Computed volume per atom, formation energy and density for crystals of 5 elements

The table below lists the volume per atom, formation energy and density of 8 crystals of 5 elements, all calculated with MACE-MPA-0 in MACE.

```
crystal         structure  volume per atom (Å³)  formation energy (eV/atom)  density (g/cm³)
LuYSc2Ta4O16           C2                  11.8                      −3.364            7.793
Ba2Zr3NbPb2O12       I4mm                  15.0                      −2.860            6.892
Ba2Ca2ZnPd3O8      P4/mmm                  15.9                      −1.775            5.650
Sr2Pd4SbAs2P         P4mm                  20.7                      −0.769            7.253
Mg2ZnHgTe2S2         Fmm2                  28.6                      −0.736            4.596
CaCu2GeSe2S2           C2                  22.4                      −0.691            4.271
AlGa2InP3N             Cm                  19.3                      −0.330            4.183
AlGa2InSb2As2          Pm                  28.2                      −0.235            4.973
```

A higher formation energy tended to go with a lower density in this table. AlGa2InSb2As2 and CaCu2GeSe2S2 were one exception. Although AlGa2InSb2As2 had the higher formation energy (−0.235 eV/atom, against −0.691 eV/atom for CaCu2GeSe2S2), its density of 4.973 g/cm³ was higher than the 4.271 g/cm³ of CaCu2GeSe2S2.